# Survey of band gap and mean nearest-neighbour distance across films with (11-20) faces

This table gives the band gap and mean nearest-neighbour distance of 10 films with (11-20) faces. The values are results of calculations with PBEsol in VASP 6.6.1.

| crystal | crystal structure | film | band gap (eV) | mean nearest-neighbour distance (Å) |
|---|---|---|---|---|
| Al2O3(11-20) | R3m | 7.5 Å | 3.2 | 1.796 |
| SrCa4S5(11-20) | R-3m | 8.1 Å | 2.2 | 2.724 |
| CdTe(11-20) | wurtzite | 11.5 Å | 1.5 | 2.774 |
| GaAgTeSe(11-20) | P3m1 | 5.8 Å | 1.0 | 2.508 |
| MgSnPbSe3(11-20) | P3m1 | 6.2 Å | 0.3 | 2.665 |
| ZrBeSi(11-20) | P6_3/mmc | 5.6 Å | 0.0 | 2.354 |
| ZrSiC2(11-20) | P3m1 | 5.0 Å | 0.0 | 1.948 |
| AgAu2(11-20) | P-3m1 | 4.3 Å | 0.0 | 2.794 |
| MoP(11-20) | WC type | 11.2 Å | 0.0 | 2.408 |
| NiRu(11-20) | R-3m | 7.8 Å | 0.0 | 2.460 |

Knowing the mean nearest-neighbour distance of a crystal in this table does not tell us much about its band gap. Among these crystals, the mean nearest-neighbour distance of AgAu2(11-20) is largest, namely 2.794 Å. That of Al2O3(11-20) is smallest, namely 1.796 Å. The crystals CdTe(11-20) and AgAu2(11-20) have almost equal mean nearest-neighbour distance (2.774 Å and 2.794 Å). Yet their band gap is clearly different (1.5 eV and 0.0 eV).